Computed mean nearest-neighbour distance and minimum direct gap: crystals that contain nitrogen

In the table, 15 crystals that contain nitrogen are given with their mean nearest-neighbour distance and minimum direct gap, which were obtained from PBE calculations in VASP.

| crystal | structure | mean nearest-neighbour distance (Å) | minimum direct gap (eV) |
|---|---|---|---|
| InB2PN2 | P3m1 | 1.676 | 0.3 |
| ZrZn4Si2GeN8 | P1 | 1.867 | 2.7 |
| Ca3BN3 | P4/mmm | 1.910 | 0.6 |
| ScAlGa4N6 | Cm | 1.957 | 2.6 |
| Ga2InN3 | P6_3mc | 1.993 | 0.5 |
| GeSn5N8 | I-4 | 1.996 | 0.3 |
| Al2GaP2N | Imm2 | 2.086 | 0.6 |
| Zr2N2O | P1 | 2.091 | 2.0 |
| Sc3Al4GaN8 | R-3m | 2.103 | 1.3 |
| Zr3Sn3N8 | R-3m | 2.128 | 1.8 |
| Sc3AlInN5 | Cm | 2.181 | 1.5 |
| Sc2AlInN4 | R3m | 2.207 | 1.6 |
| Sc2ZrS2N2 | P-6m2 | 2.366 | 0.8 |
| Y6ScInN8 | P2/m | 2.396 | 0.5 |
| Y3InN4 | R-3m | 2.420 | 1.5 |

Between mean nearest-neighbour distance and minimum direct gap, no clear connection can be made out for these crystals. A mean minimum direct gap of 1.8 eV is found for the 4 crystals that contain zirconium, compared with 1.0 eV for the rest. A nearly equal mean nearest-neighbour distance (2.396 Å and 2.420 Å) does not imply a similar minimum direct gap, as is seen for Y6ScInN8 and Y3InN4, with 0.5 eV and 1.5 eV.